The table below lists the elastic constant C33 and elastic constant C13 of 17 crystals of space group P-6m2, calculated with LDA in SIESTA.

```
crystal   C33 (GPa)  C13 (GPa)
MgZnSe2         100       37.5
TaWS4            80       11.5
Sn2SbCl          49       40.8
TiMoS4           68       16.7
Al2SeS           39       12.0
Ag3Pd           259      101.1
BSb              24        3.2
ZrMoN2          459      241.9
GePbC2           31       15.3
WPCl             75       44.1
HfWN2           694      185.7
Ga2TeSe          39       14.2
HfMoS4           63       13.8
GaInTeSe         44       15.1
WPI             184       38.1
B2PN             47       -3.4
Al2TeSe          37       11.6
```

Crystals with a higher elastic constant C13 generally had a higher elastic constant C33 as well. GePbC2 and TaWS4 went against this trend. GePbC2 had the higher elastic constant C13 of the two (15.3 GPa against 11.5 GPa), yet its elastic constant C33 was lower: 31 GPa against 80 GPa. HfWN2 came out with the highest elastic constant C33, 694 GPa. At the other end, BSb gave 24 GPa.